On the defect formation energy and density of states near the Fermi level of bismuth vacancies

The following table gives calculated values of the defect formation energy and density of states near the Fermi level for 14 bismuth vacancies. All calculations were carried out with PBE in VASP 6.6.1.

```
crystal     crystal structure                                                                 defect  defect formation energy (eV)  DOS within 0.4 eV of the Fermi level (states/eV per atom)
CuBiTeO                P4/nmm                                           Bi vacancy, cell of 31 atoms                         0.181                                                       0.26
TlBi2                  P6/mmm                                           Bi vacancy, cell of 35 atoms                         0.373                                                       0.45
NaBi                   P4/mmm                                           Bi vacancy, cell of 31 atoms                         0.749                                                       0.41
Rb2Bi3                   Fmmm                             Bi vacancy (6-fold site), cell of 29 atoms                         1.024                                                       0.50
GaInBiAs                 Pmm2  Bi vacancy, +2.4% biaxial strain in the (100) plane, cell of 31 atoms                         1.062                                                       0.21
BaPd2BiSb                Pmm2                             Bi vacancy (4-fold site), cell of 29 atoms                         1.101                                                       0.54
La2BiO2                I4/mmm                                           Bi vacancy, cell of 24 atoms                         1.261                                                       0.22
Pt3Bi2S2                I2_13                                           Bi vacancy, cell of 27 atoms                         1.272                                                       0.28
ZnSnBi2                   R3m                   Bi vacancy (next to 3 Sn and 1 Zn), cell of 27 atoms                         1.458                                                       0.39
Ga2InBi3                 P3m1                            Bi vacancy (next to 4 Ga), cell of 23 atoms                         1.772                                                       0.26
Sc2GaBi3                P-6m2                             Bi vacancy (6-fold site), cell of 23 atoms                         2.427                                                       0.64
Lu2AgIrBi2                R3m                             Bi vacancy (4-fold site), cell of 23 atoms                         2.797                                                       0.29
YRuBi            half-Heusler                                           Bi vacancy, cell of 23 atoms                         2.867                                                       1.00
BaBiO3                   C2/m                             Bi vacancy (site 1 of 2), cell of 29 atoms                         4.295                                                       0.10
```

The defect formation energy ranged from 0.181 eV for the Bi vacancy in CuBiTeO to 4.295 eV for the Bi vacancy in BaBiO3. In this table, knowing the defect formation energy of a crystal said little about its density of states near the Fermi level.

The defects were neutral, and their energies referred to atoms exchanged with the pure elements.